Density, longitudinal speed of sound, transverse speed of sound and elastic constant C12 for crystals that contain magnesium

The following values are calculated, not measured: density, longitudinal speed of sound, transverse speed of sound and elastic constant C12 for 10 crystals that contain magnesium, obtained with PBEsol in the unnamed plane-wave code.

```json
[
  {"crystal": "BaMgGa (P4/nmm)", "density (g/cm³)": 4.36, "longitudinal speed of sound (km/s)": 3.277, "transverse speed of sound (km/s)": 1.876, "C12 (GPa)": 13},
  {"crystal": "MgCd4Te5 (R3m)", "density (g/cm³)": 5.43, "longitudinal speed of sound (km/s)": 3.277, "transverse speed of sound (km/s)": 1.581, "C12 (GPa)": 31},
  {"crystal": "MgPb3Te2Se2 (R3m)", "density (g/cm³)": 7.61, "longitudinal speed of sound (km/s)": 3.326, "transverse speed of sound (km/s)": 1.826, "C12 (GPa)": 32},
  {"crystal": "MgCdTe2 (I-42d)", "density (g/cm³)": 4.82, "longitudinal speed of sound (km/s)": 3.390, "transverse speed of sound (km/s)": 1.621, "C12 (GPa)": 33},
  {"crystal": "MgHgTe2 (P3m1)", "density (g/cm³)": 5.87, "longitudinal speed of sound (km/s)": 3.049, "transverse speed of sound (km/s)": 1.431, "C12 (GPa)": 33},
  {"crystal": "MgAl (R-3m)", "density (g/cm³)": 2.23, "longitudinal speed of sound (km/s)": 6.286, "transverse speed of sound (km/s)": 3.309, "C12 (GPa)": 40},
  {"crystal": "MgIn3 (Cu3Au type)", "density (g/cm³)": 6.42, "longitudinal speed of sound (km/s)": 3.008, "transverse speed of sound (km/s)": 1.208, "C12 (GPa)": 41},
  {"crystal": "MgCd2HgSe4 (I-42m)", "density (g/cm³)": 5.72, "longitudinal speed of sound (km/s)": 3.504, "transverse speed of sound (km/s)": 1.614, "C12 (GPa)": 45},
  {"crystal": "MgGaInS4 (R3m)", "density (g/cm³)": 3.74, "longitudinal speed of sound (km/s)": 4.959, "transverse speed of sound (km/s)": 2.024, "C12 (GPa)": 64},
  {"crystal": "MgAg2 (cubic Laves)", "density (g/cm³)": 7.06, "longitudinal speed of sound (km/s)": 4.196, "transverse speed of sound (km/s)": 2.055, "C12 (GPa)": 72}
]
```

The transverse speed of sound and the longitudinal speed of sound broadly rise together. Crystals with a higher transverse speed of sound mostly also have a higher longitudinal speed of sound. An exception is BaMgGa: its transverse speed of sound (1.876 km/s) is higher than that of MgCd2HgSe4 (1.614 km/s), yet its longitudinal speed of sound (3.277 km/s) is lower than that of MgCd2HgSe4 (3.504 km/s). The longitudinal speed of sound ranges from 3.008 km/s for MgIn3 to 6.286 km/s for MgAl.